We consider 8 elemental crystals. Their Drude plasma energy and density, given in the table, are results of PBEsol calculations carried out in the unnamed code.

```
crystal  structure  Drude plasma energy (eV)  density (g/cm³)
Na             bcc                       6.0             1.05
Ba             hcp                       2.5             3.94
Ru            Fmm2                       7.8            12.46
In            Cmcm                      10.2             7.40
Au          I4/mmm                       8.9            19.24
Lu             hcp                       4.4            10.56
Rh        P6_3/mmc                       8.2            12.63
Re             bcc                      11.1            21.05
```

In most cases, the crystals whose Drude plasma energy is higher are also those whose density is higher. One exception is In. Its Drude plasma energy of 10.2 eV exceeds the 7.8 eV of Ru, while its density, at 7.40 g/cm³, is lower than that of Ru, at 12.46 g/cm³. The density ranges from 1.05 g/cm³ for Na to 21.05 g/cm³ for Re.